## A table of maximum instantaneous d-shell moment and maximum lasting d-shell moment for crystals of three elements

Here are the maximum instantaneous d-shell moment and maximum lasting d-shell moment I calculated for 14 crystals of three elements, using PBEsol+DMFT as implemented in w2dynamics. The crystal structures themselves had been relaxed beforehand with PBEsol. DMFT describes the paramagnet at 600 K. I included the mean atomic mass, though it comes from the formula alone and not from the calculations.

```
crystal   structure  max. instantaneous moment of a d shell (μB)  mean atomic mass (u)  max. lasting moment of a d shell (μB)
Fe2RuSn3       Imma                                         2.50                    95                                  2.202
Mn4SiGe3         R3                                         2.12                    58                                  0.945
Fe6PtGe      P4/mmm                                         2.42                    75                                  2.018
VSnO4        Pmn2_1                                         1.55                    39                                  0.969
Co3Ni2Pt   I4_1/amd                                         1.72                    82                                  1.126
FeGePb         Ima2                                         2.11                   112                                  1.365
V2SiGe       Pmc2_1                                         1.97                    51                                  0.609
MnFe2Si     Heusler                                         3.01                    49                                  2.666
Hf5NbC3        P31m                                         1.69                   113                                  0.099
BaMn2Al2     I4/mmm                                         3.54                    60                                  3.366
MnAg4Sn         R3m                                         4.05                   101                                  4.001
MgVO2          C2/m                                         2.95                    27                                  2.859
FeSiGe       I4/mmm                                         1.63                    52                                  0.252
CaMn2As2      P-3m1                                         3.21                    60                                  2.887
```

MnAg4Sn comes out with the largest maximum lasting d-shell moment in the table (4.001 μB), and Hf5NbC3 with the smallest maximum lasting d-shell moment (0.099 μB). The maximum lasting d-shell moment and the maximum instantaneous d-shell moment broadly go together here, so that a larger maximum lasting d-shell moment usually comes with a larger maximum instantaneous d-shell moment. Not every pair fits, though. VSnO4 has a maximum lasting d-shell moment of 0.969 μB and V2SiGe one of 0.609 μB, so VSnO4 is the one with the larger maximum lasting d-shell moment, and still its maximum instantaneous d-shell moment of 1.55 μB is smaller than the 1.97 μB of V2SiGe. Averaged over the 5 crystals that contain manganese, the maximum lasting d-shell moment is 2.773 μB, compared with 1.278 μB for the rest.